Computed values for films that contain sulfur: band gap, mean nearest-neighbour distance and electron affinity

For 16 films that contain sulfur, we collect here the band gap, mean nearest-neighbour distance and electron affinity as calculated with PBE using VASP.

<table>
<tr><th>crystal</th><th>crystal structure</th><th>film</th><th>band gap (eV)</th><th>mean nearest-neighbour distance (Å)</th><th>electron affinity (eV)</th></tr>
<tr><td>Mg2SO(110)</td><td>P4/mmm</td><td>4.9 Å</td><td>3.029</td><td>2.20</td><td>2.7</td></tr>
<tr><td>La2S2O(010)</td><td>Pnma</td><td>8.2 Å</td><td>2.299</td><td>2.50</td><td>2.1</td></tr>
<tr><td>SrS(110)</td><td>rock salt</td><td>12.8 Å</td><td>2.197</td><td>2.93</td><td>2.0</td></tr>
<tr><td>LaLuS3(100)</td><td>P2_1/m</td><td>13.7 Å</td><td>2.186</td><td>2.69</td><td>3.4</td></tr>
<tr><td>Na4SnS4(001)</td><td>P-42_1c</td><td>7.0 Å</td><td>2.077</td><td>2.59</td><td>3.8</td></tr>
<tr><td>KBiS2(11-20)</td><td>R-3m</td><td>8.3 Å</td><td>2.075</td><td>2.74</td><td>2.4</td></tr>
<tr><td>CdPb3S4(11-20)</td><td>R-3m</td><td>8.3 Å</td><td>1.646</td><td>2.68</td><td>3.2</td></tr>
<tr><td>Cs3Na6B3S2O7(100)</td><td>–</td><td>9 Å, S at the surface</td><td>1.634</td><td>1.97</td><td>1.7</td></tr>
<tr><td>Pb2TeS(11-20)</td><td>R-3m</td><td>4.4 Å</td><td>1.529</td><td>2.82</td><td>3.3</td></tr>
<tr><td>ZnS2(001)</td><td>Pa-3</td><td>12.0 Å</td><td>1.388</td><td>2.21</td><td>3.8</td></tr>
<tr><td>PbS(001)</td><td>rock salt</td><td>17.7 Å</td><td>1.106</td><td>2.80</td><td>3.4</td></tr>
<tr><td>TiTl2As2S6(10-10)</td><td>P-3</td><td>17.2 Å</td><td>1.099</td><td>2.41</td><td>4.3</td></tr>
<tr><td>Pb6Se5S(010)</td><td>C2/m</td><td>13.1 Å</td><td>0.940</td><td>2.88</td><td>3.8</td></tr>
<tr><td>Ge4SnTe4S(11-20)</td><td>R3m</td><td>8.4 Å</td><td>0.766</td><td>2.72</td><td>4.0</td></tr>
<tr><td>TiS2(001)</td><td>Fd-3m</td><td>4.9 Å</td><td>0.745</td><td>2.30</td><td>5.3</td></tr>
<tr><td>TiSnS4(110)</td><td>Imma</td><td>7.6 Å</td><td>0.623</td><td>2.40</td><td>5.6</td></tr>
</table>

For these crystals, the mean nearest-neighbour distance and the electron affinity appear to vary independently of each other. KBiS2(11-20) and Ge4SnTe4S(11-20) have nearly the same mean nearest-neighbour distance (2.74 Å and 2.72 Å), yet their electron affinity values differ clearly, at 2.4 eV and 4.0 eV. The mean nearest-neighbour distance spans from 1.97 Å for Cs3Na6B3S2O7(100) up to 2.93 Å for SrS(110).